This report covers 13 crystals that contain sulfur. Their densities of states near the Fermi level were obtained from rev-vdW-DF2 calculations carried out in Quantum ESPRESSO 7.5 and are given in the following table. It should be stated that the mean atomic mass follows from the formula alone and is not a calculated quantity.

| crystal | mean atomic mass (u) | DOS within 0.2 eV of the Fermi level (states/eV per atom) |
|---|---|---|
| CdSnSeS (Pm) | 86 | 0.087 |
| CdPbSeS (Amm2) | 108 | 0.122 |
| Pt2Se3S (Pm) | 110 | 0.195 |
| PtSnTe2S2 (P2/m) | 106 | 0.227 |
| TaSn2Se4S2 (P3m1) | 89 | 0.298 |
| TiW2Se3S3 (P3m1) | 83 | 0.352 |
| TiMo2Se4S2 (P-3m1) | 69 | 0.368 |
| VWMoS6 (Cm) | 58 | 0.380 |
| TaCrS4 (P-6m2) | 60 | 0.427 |
| GeAs2CS5 (P3m1) | 44 | 0.454 |
| ZrMoTe2SeS (P3m1) | 92 | 0.524 |
| MoSnSe2S2 (P2/m) | 73 | 0.573 |
| SCl6 (Im-3m) | 35 | 0.931 |

Where the density of states near the Fermi level is higher, the mean atomic mass is usually lower. This does not hold for ZrMoTe2SeS and TiMo2Se4S2. The density of states near the Fermi level is 0.524 states/eV per atom for ZrMoTe2SeS and 0.368 states/eV per atom for TiMo2Se4S2, while the mean atomic mass is 92 u and 69 u, so the mean atomic mass of ZrMoTe2SeS is higher. Of the crystals in the table, SCl6 has the highest density of states near the Fermi level, at 0.931 states/eV per atom, and CdSnSeS the lowest, at 0.087 states/eV per atom. Whether every one of these crystals can be prepared is not shown by calculations of this kind, and some exist only on paper.